**Table of volume per atom and density for crystals of space group R-3m**

What follows is a table of volume per atom and density for 11 crystals of space group R-3m, computed with MACE at the MACE-MPA-0 level. The column with the mean atomic mass is taken from the formula of each crystal rather than from the calculations.

```
crystal	volume per atom (Å³)	density (g/cm³)	mean atomic mass (u)
AgPt	16.404	15.3	151
HgSnS2	22.985	6.9	96
Y2AsTe	27.029	5.8	95
Co3Pd2	13.010	9.9	78
Zr2Hf2CN3	12.143	10.1	74
Cs2Al2SO3	20.947	4.0	50
Zr3VC2N2	11.624	6.7	47
GaN	12.539	5.5	42
Ti3C2	12.297	4.5	34
Ti4CrC5	9.719	5.2	30
Al2FeB6	8.163	3.9	19
```

Among the crystals listed, the largest volume per atom belongs to Y2AsTe (27.029 Å³) and the smallest volume per atom to Al2FeB6 (8.163 Å³). Looking at the volume per atom and the mean atomic mass side by side, the two tend to increase together: a larger volume per atom mostly comes with a higher mean atomic mass.

One departure from this trend is Y2AsTe: its volume per atom of 27.029 Å³ is larger than that of AgPt (16.404 Å³), yet its mean atomic mass, 95 u, is lower than the 151 u of AgPt. Taken together, the 4 crystals in the table that contain carbon reach a mean volume per atom of 11.446 Å³, while the others average 17.297 Å³.